**Computed density and mean nearest-neighbour distance for crystals that contain cobalt**

We calculated the density and mean nearest-neighbour distance of 10 crystals that contain cobalt with SevenNet-l3i5 in SevenNet. The results are collected in the table.

| crystal | structure | density (g/cm³) | mean nearest-neighbour distance (Å) |
|---|---|---|---|
| Sc6CoTe2 | P-62m | 4.96 | 2.8391 |
| GdFeCoGe2 | I-4m2 | 8.54 | 2.4963 |
| ZrFeCo | Imma | 8.01 | 2.5904 |
| SrCoNiAs2 | I-4m2 | 6.47 | 2.5394 |
| Co3RuSi3Ge | R3 | 7.61 | 2.3301 |
| HfCo2Ge2 | I4/mmm | 10.03 | 2.4416 |
| Ce2ZrCoO6 | Fm-3m | 6.84 | 2.1256 |
| FeCoCu | P3m1 | 8.86 | 2.4120 |
| Al3Co4Si | R3 | 6.00 | 2.3602 |
| Co3NiSi8 | Pmmm | 4.95 | 2.3107 |

In this set, Co3NiSi8 has the lowest density, 4.95 g/cm³, and HfCo2Ge2 the highest, 10.03 g/cm³. A plot of the mean nearest-neighbour distance against the density would show no clear trend for this set.